Ionisation energy, mean nearest-neighbour distance and minimum direct gap of films that contain antimony

With VASP, the ionisation energy, mean nearest-neighbour distance and minimum direct gap were computed at the LDA level for 16 films that contain antimony, which are collected in the following table.

| crystal | crystal structure | film | ionisation energy (eV) | mean nearest-neighbour distance (Å) | minimum direct gap (eV) |
|---|---|---|---|---|---|
| Si15Sb2N18(0001) | – | 7 Å, Sb at the surface | 5.418 | 1.786 | 1.5 |
| NaAg2SbS4(100) | I-42m | 6.1 Å | 5.412 | 2.384 | 1.3 |
| Ga2SbP(11-20) | R3m | 8.1 Å | 5.040 | 2.398 | 1.2 |
| Ga3SbAsP(11-20) | P3m1 | 8.0 Å | 5.047 | 2.403 | 1.2 |
| In5SbAs2P2(100) | I-4m2 | 4.3 Å | 4.968 | 2.532 | 1.0 |
| GaSb(110) | zinc blende | 10.8 Å | 4.666 | 2.611 | 0.7 |
| GaInSb2(11-20) | P3m1 | 4.4 Å | 5.233 | 2.622 | 1.2 |
| Al5InSb6(10-10) | P31m | 13.1 Å | 5.097 | 2.648 | 1.3 |
| BiSb3Te4S2(010) | Cm | 8.3 Å | 5.121 | 2.667 | 0.9 |
| In2SbAs(110) | – | 9 Å, As at the surface | 4.925 | 2.677 | 0.6 |
| Sb4Te3Se3(010) | Cm | 6.2 Å | 4.772 | 2.688 | 0.3 |
| CaZn2Sb2(11-20) | P-3m1 | 6.6 Å | 4.195 | 2.712 | 0.6 |
| CdSb(010) | Pbca | 12.2 Å | 4.591 | 2.762 | 0.6 |
| InSb(110) | – | 11 Å, Sb at the surface | 4.704 | 2.787 | 0.6 |
| SrLiSb(010) | Pnma | 9.5 Å | 3.268 | 2.846 | 1.0 |
| BaCa2Sb2(11-20) | P-3m1 | 10.2 Å | 3.959 | 3.121 | 1.2 |

The mean nearest-neighbour distance and the ionisation energy largely run in opposite directions: the higher the ionisation energy, the smaller the mean nearest-neighbour distance in most cases. An exception to this tendency is GaInSb2(11-20): its ionisation energy is higher than that of Ga2SbP(11-20) (5.233 eV against 5.040 eV), yet its mean nearest-neighbour distance is larger (2.622 Å against 2.398 Å). An additional exception is observed when BiSb3Te4S2(010) is compared with In5SbAs2P2(100). The ionisation energy of BiSb3Te4S2(010) is higher (5.121 eV against 4.968 eV), whereas its mean nearest-neighbour distance (2.667 Å) is larger than that of In5SbAs2P2(100) (2.532 Å). A similar ionisation energy does not imply a similar mean nearest-neighbour distance, as seen for Si15Sb2N18(0001) (5.418 eV, 1.786 Å) and NaAg2SbS4(100) (5.412 eV, 2.384 Å).